**Density and mean nearest-neighbour distance of crystals that contain tantalum**

Take 11 crystals that contain tantalum. Their density and mean nearest-neighbour distance were worked out with PET-OMat-S in UPET, and that is what the table shows. The mean atomic mass column is different from the others, since it comes straight from the formula rather than from any calculation.

| crystal | mean atomic mass (u) | density (g/cm³) | mean nearest-neighbour distance (Å) |
|---|---|---|---|
| TaV2BiO10 (Pm) | 47 | 5.43 | 1.85 |
| ScTaO4 (Pnc2) | 48 | 6.71 | 1.97 |
| TaMo5N6 (C2/m) | 62 | 10.12 | 2.18 |
| Ta2NbWO8 (C2/m) | 64 | 8.60 | 2.04 |
| TaNb2N3 (P2_1/m) | 68 | 10.31 | 2.20 |
| TaMo2N3 (P-3m1) | 69 | 11.00 | 2.17 |
| TiTaCo2 (P4/mmm) | 87 | 10.63 | 2.56 |
| TaBrN (Cmmm) | 92 | 8.70 | 2.25 |
| TaNbSe5 (I4mm) | 96 | 3.91 | 2.46 |
| Ta3NbC3 (R3m) | 96 | 12.74 | 2.19 |
| TaGe2Pb2C (P3m1) | 125 | 8.91 | 2.50 |

There is a tendency here: where the mean atomic mass is higher, the mean nearest-neighbour distance is usually larger too. Compare Ta3NbC3 with TiTaCo2. The mean atomic mass is higher for Ta3NbC3 (96 u against 87 u), but the mean nearest-neighbour distance of Ta3NbC3 is smaller (2.19 Å against 2.56 Å). Of all the crystals here, the mean nearest-neighbour distance is largest for TiTaCo2 (2.56 Å) and smallest for TaV2BiO10 (1.85 Å).